# Computed estimated Vickers hardness, Poisson's ratio and minimum optical phonon frequency for crystals of two elements

This table holds calculated estimated Vickers hardness, Poisson's ratio and minimum optical phonon frequency for 8 crystals of two elements, obtained with PET-OMAD-S in UPET.

| crystal | structure | estimated Vickers hardness (GPa) | Poisson's ratio | min. optical phonon at Γ (cm⁻¹) |
|---|---|---|---|---|
| SiGe7 | P3m1 | 6.3 | 0.244 | 49.5 |
| SiGe | wurtzite | 7.1 | 0.246 | 68.8 |
| Si9C | Imm2 | 9.0 | 0.250 | 109.0 |
| Si7Ge | Amm2 | 7.4 | 0.258 | 80.7 |
| GaAs | wurtzite | 5.5 | 0.262 | 51.7 |
| Si5Sn | P3m1 | 5.7 | 0.285 | 57.9 |
| Si3Sn | Fmm2 | 4.5 | 0.305 | 94.1 |
| Si7Sn5 | P3m1 | 3.7 | 0.320 | 19.6 |

A higher Poisson's ratio tended to go with a lower estimated Vickers hardness. Si9C and SiGe7 went against this. Si9C had the higher Poisson's ratio, 0.250 against 0.244, but its estimated Vickers hardness, 9.0 GPa, was higher than the 6.3 GPa of SiGe7.